The volume per atom and density given here for 10 crystals of two elements are computed values. They come from BLYP+D3 calculations carried out with VASP. The mean atomic mass is not a calculated result. It follows directly from the chemical formula.

| crystal | mean atomic mass (u) | volume per atom (Å³) | density (g/cm³) |
|---|---|---|---|
| BaS (rock salt) | 84.7 | 33.74 | 4.2 |
| GaAs (zinc blende) | 72.3 | 24.07 | 5.0 |
| FeI2 (CdI2 type) | 103.2 | 33.03 | 5.2 |
| InAs (zinc blende) | 94.9 | 29.85 | 5.3 |
| YSb (rock salt) | 105.3 | 30.52 | 5.7 |
| ZrO2 (P4_2/nmc) | 41.1 | 11.61 | 5.9 |
| HgS (zinc blende) | 116.3 | 26.26 | 7.4 |
| HfSi2 (Cmcm) | 78.2 | 16.37 | 7.9 |
| TaSe2 (CdI2 type) | 113.0 | 23.18 | 8.1 |
| HfO2 (P2_1/c) | 70.2 | 11.71 | 9.9 |

Of all crystals listed, BaS has the largest volume per atom (33.74 Å³). ZrO2 has the smallest volume per atom (11.61 Å³). The volume per atom generally decreases with increasing density. This holds for most, though not necessarily all, of the crystals. YSb and GaAs run against this trend. YSb has the higher density (5.7 g/cm³ against 5.0 g/cm³). Yet its volume per atom is larger, at 30.52 Å³ against 24.07 Å³. The larger volume per atom of YSb does not make it the less dense crystal. Its atoms are heavier on average, with 105.3 u against 72.3 u for GaAs. This difference in mass fully accounts for the higher density of YSb. TaSe2 and ZrO2 form another exception. The density of TaSe2 (8.1 g/cm³) is higher than that of ZrO2 (5.9 g/cm³). The volume per atom of TaSe2 (23.18 Å³) is, however, larger than that of ZrO2 (11.61 Å³). TaSe2 is denser than ZrO2, although it has the larger volume per atom. The reason is the mean atomic mass. It is 113.0 u for TaSe2 and 41.1 u for ZrO2. Since density is mean atomic mass over volume per atom, the heavier atoms of TaSe2 outweigh its larger volume.